Computed Poisson's ratio and shear modulus for crystals of three elements

The table below lists the Poisson's ratio and shear modulus of 10 crystals of three elements. I calculated all values with revPBE in GPAW.

```
crystal         structure  Poisson's ratio  shear modulus (GPa)
LiZnP        half-Heusler             0.18                   48
GaBP2                P3m1             0.20                   73
TlPbI3   cubic perovskite             0.33                    5
Mg4GeSn            P4/mmm             0.21                   30
LiZnAs       half-Heusler             0.20                   38
GaAlAs2              P3m1             0.24                   38
RbPbI3   cubic perovskite             0.30                    6
YPtBi        half-Heusler             0.29                   39
InAlSb2             P-4m2             0.26                   24
CsPbI3   cubic perovskite             0.29                    6
```

The Poisson's ratio ranges from 0.18 for LiZnP up to 0.33 for TlPbI3. Crystals with a higher shear modulus mostly have a lower Poisson's ratio.

I note an exception in YPtBi and Mg4GeSn: YPtBi has the higher shear modulus (39 GPa, against 30 GPa for Mg4GeSn), while its Poisson's ratio of 0.29 is higher than the 0.21 of Mg4GeSn. Averaged over the 3 crystals that contain lead, the Poisson's ratio is 0.31. The remaining crystals average 0.23.